Using VASP at the r2SCAN+rVV10 level, I obtained the volume per atom and band gap of 14 crystals that contain fluorine, as listed below. I did not calculate the mean atomic mass. It is fixed by the chemical formula alone.

```
crystal            volume per atom (Å³)  band gap (eV)  mean atomic mass (u)
Li2ClF (P4/mmm)                  12.474           7.21                    17
KHF2 (R-3m)                      16.614           7.29                    20
MgF2 (fluorite)                   9.742           7.35                    21
NaF (P6_3/mmc)                   14.386           6.30                    21
CaF2 (fluorite)                  13.343           7.92                    26
KF (rock salt)                   18.398           6.92                    29
NbInF8 (Amm2)                    12.046           4.47                    36
VMoP2F2 (P-6m2)                  13.989           0.00                    41
LiTlGeF6 (F-43m)                 13.885           4.82                    44
NaTl2RhF6 (Fm-3m)                14.869           2.36                    65
Ag2ClF (P4/mmm)                  17.656           0.56                    68
CsF (rock salt)                  26.382           6.07                    76
Pb2OF2 (C2/m)                    19.467           3.11                    94
PbIF (P4/nmm)                    26.313           2.12                   118
```

In most cases, the crystal with the larger volume per atom also has the higher mean atomic mass. One counterexample is KHF2 compared with NbInF8. Its volume per atom is larger (16.614 Å³ versus 12.046 Å³), while its mean atomic mass is lower (20 u versus 36 u). The same happens for KF and LiTlGeF6. Of the two, KF has the larger volume per atom (18.398 Å³, compared with 13.885 Å³ for LiTlGeF6), and still its mean atomic mass, 29 u, is lower than the 44 u I get for LiTlGeF6.